Density of states near the Fermi level, change in volume per atom and distance to the site's neighbours of point defects in crystals that contain ruthenium

For each of 10 point defects in crystals that contain ruthenium, the density of states near the Fermi level, change in volume per atom and distance to the site's neighbours were calculated with PBEsol, using CP2K 2026.2, and are entered in the table.

\begin{tabular}{lrrrrr}
\hline
crystal & crystal structure & defect & DOS within 0.4 eV of the Fermi level (states/eV per atom) & change in volume (\%) & mean distance to neighbours (Å) \\
\hline
VRu & CsCl type & 25\% Mn & 1.147 & -0.357 & 2.5706 \\
CoRu2Mo & P4/mmm & 25\% Ti & 0.938 & -0.172 & 2.6462 \\
GaRu & P4/mmm & 12.5\% In, −1.5\% biaxial strain in the (001) plane & 0.838 & 2.372 & 2.6881 \\
RuO2 & P4\_2/mnm & Br-doped, cell of 24 atoms & 0.649 & 5.550 & 2.3045 \\
YRu3B2 & P6/mmm & 25\% C & 0.599 & -1.175 & 2.1426 \\
IrRu3O8 & P2/m & 12.5\% N & 0.597 & 0.212 & 1.9159 \\
RuRe2B2 & P4/mbm & 12.5\% W & 0.571 & 0.419 & 2.6375 \\
SrRuO3 & Imma & 16.7\% Cl & 0.564 & 12.249 & 2.3644 \\
RuTe2 & Pa-3 & 25\% In & 0.432 & 8.947 & 2.9786 \\
Al2CoRu & R-3m & 25\% Sn & 0.326 & 8.259 & 2.6406 \\
\hline
\end{tabular}

VRu with 25% Mn has the highest density of states near the Fermi level, at 1.147 states/eV per atom. Al2CoRu with 25% Sn has the lowest, at 0.326 states/eV per atom. Where the density of states near the Fermi level is higher, the change in volume per atom tends to be smaller. Compare CoRu2Mo with 25% Ti with YRu3B2 with 25% C: CoRu2Mo with 25% Ti has the higher density of states near the Fermi level (0.938 states/eV per atom against 0.599 states/eV per atom) but the larger change in volume per atom (-0.172 % against -1.175 %). For RuRe2B2 with 12.5% W and SrRuO3 with 16.7% Cl the density of states near the Fermi level is almost equal (0.571 states/eV per atom, 0.564 states/eV per atom), while the change in volume per atom is 0.419 % for the first and 12.249 % for the second.